Point defects in crystals that contain tungsten, calculated density of states near the Fermi level and change in volume per atom

The table lists density of states near the Fermi level and change in volume per atom for 17 point defects in crystals that contain tungsten, calculated with PBE in CP2K 2026.2.

| crystal | crystal structure | defect | DOS within 0.4 eV of the Fermi level (states/eV per atom) | change in volume (%) |
|---|---|---|---|---|
| TaW | Cmmm | 25% Fe | 0.749 | -3.0 |
| TiAl4W | I-4m2 | Nb-doped, cell of 24 atoms | 0.557 | 0.5 |
| WN | WC type | 25% Mo | 0.520 | 0.1 |
| ZrWS4 | Pc | 12.5% Sb | 0.509 | 6.9 |
| NbWO4 | Cmmm | 25% N | 0.496 | 0.9 |
| TaWMo2 | P2/m | 12.5% Zr | 0.483 | 0.6 |
| TaW2MoP4 | Pmm2 | 25% Nb | 0.422 | 1.2 |
| WMoN2 | P3m1 | 6.25% S, −1.6% biaxial strain in the (0001) plane | 0.412 | 1.9 |
| Nb3W3C5 | Cm | 20% B | 0.396 | 1.2 |
| Ta3Cr3W2N4 | P4mm | 25% C | 0.388 | 0.8 |
| NbV2WSi8 | Pmmm | Ti-doped, cell of 24 atoms | 0.345 | 1.3 |
| WO2 | rutile | 12.5% N | 0.343 | 1.1 |
| WGe2 | I4/mmm | 20% Ta | 0.326 | 1.2 |
| TaWN2 | Pmm2 | 16.7% C | 0.312 | 0.3 |
| WSi2 | I4/mmm | 11.1% Ti | 0.212 | 0.4 |
| Re2WO9 | P4/mmm | 5.56% N | 0.170 | 0.7 |
| TaWCN | Pmm2 | 25% Nb | 0.104 | 0.3 |

ZrWS4 with 12.5% Sb has the largest change in volume per atom in the table, 6.9 %. The smallest change in volume per atom, -3.0 %, belongs to TaW with 25% Fe. There is no evident relation between the change in volume per atom and the density of states near the Fermi level among the crystals listed.